# Calculated minimum optical phonon frequency and formation energy for crystals of two elements

For 10 crystals of two elements, we calculated the minimum optical phonon frequency and formation energy with PBEsol in the unnamed plane-wave code, and the results are collected below. No calculation is needed for the mean atomic mass, which is fixed by the chemical formula.

```
crystal,structure,mean atomic mass (u),min. optical phonon at Γ (cm⁻¹),formation energy (eV/atom)
Ca2N,R-3m,31,170.8,-0.8405
Ni3Pt,Cu3Au type,93,159.7,-0.0630
Ti3Sn,Fm-3m,66,159.5,-0.2454
NbV3,P4/mmm,61,156.1,0.0596
Zn2Ge,antifluorite,68,127.9,0.0936
CaGa2,P6_3/mmc,60,110.0,-0.5585
Nb4Cu3,P6/mmm,80,107.5,0.0140
Al7Pt,Fm-3m,48,77.5,-0.2452
SiSn,P3m1,73,39.6,0.1506
Ge3Sb4,P6_3/m,101,-59.0,0.2738
```

There is a general tendency here: where the mean atomic mass is higher, the formation energy is usually higher as well. Comparing Ni3Pt and Zn2Ge shows an exception. The mean atomic mass is higher for Ni3Pt (93 u) than for Zn2Ge (68 u). The formation energy, however, is lower for Ni3Pt (-0.0630 eV/atom) than for Zn2Ge (0.0936 eV/atom). The formation energy ranges from -0.8405 eV/atom for Ca2N up to 0.2738 eV/atom for Ge3Sb4. Negative values in the phonon table stand for imaginary frequencies, which means the structure is not stable in this form.